### Crystals that contain titanium: minimum direct gaps

The following data cover 11 crystals that contain titanium. Their minimum direct gaps were calculated with optB88-vdW, using CP2K. All crystal structures were relaxed beforehand with PBEsol. Unlike the other values, the mean atomic mass is fixed by the formula and was not calculated. Calculations of this kind do not show whether all of these crystals can be made, and some of them exist only on paper.

```json
[
  {"crystal": "TiSi5C6", "structure": "P3m1", "mean atomic mass (u)": 21.7, "minimum direct gap (eV)": 1.2},
  {"crystal": "TiSO5", "structure": "Pnma", "mean atomic mass (u)": 22.8, "minimum direct gap (eV)": 2.2},
  {"crystal": "TiSiC2", "structure": "R3m", "mean atomic mass (u)": 25.0, "minimum direct gap (eV)": 1.4},
  {"crystal": "TiO2", "structure": "Pbcn", "mean atomic mass (u)": 26.6, "minimum direct gap (eV)": 2.7},
  {"crystal": "TiGeO4", "structure": "P2_1/c", "mean atomic mass (u)": 30.7, "minimum direct gap (eV)": 1.5},
  {"crystal": "ZrTiO4", "structure": "Pmn2_1", "mean atomic mass (u)": 33.8, "minimum direct gap (eV)": 3.4},
  {"crystal": "SrTiO3", "structure": "I4/mcm", "mean atomic mass (u)": 36.7, "minimum direct gap (eV)": 2.0},
  {"crystal": "Sr2TiSnO6", "structure": "Fm-3m", "mean atomic mass (u)": 43.8, "minimum direct gap (eV)": 3.2},
  {"crystal": "Ba2HfTiO6", "structure": "P4/mmm", "mean atomic mass (u)": 59.7, "minimum direct gap (eV)": 2.0},
  {"crystal": "Rb4TiSe4", "structure": "P-43m", "mean atomic mass (u)": 78.4, "minimum direct gap (eV)": 2.3},
  {"crystal": "Ti2Pt2SiGe", "structure": "R3m", "mean atomic mass (u)": 97.8, "minimum direct gap (eV)": 1.3}
]
```

Judged from this table, mean atomic mass and minimum direct gap are not related in any obvious manner. The mean minimum direct gap is 1.3 eV for the 3 crystals that contain silicon and 2.4 eV for the remainder.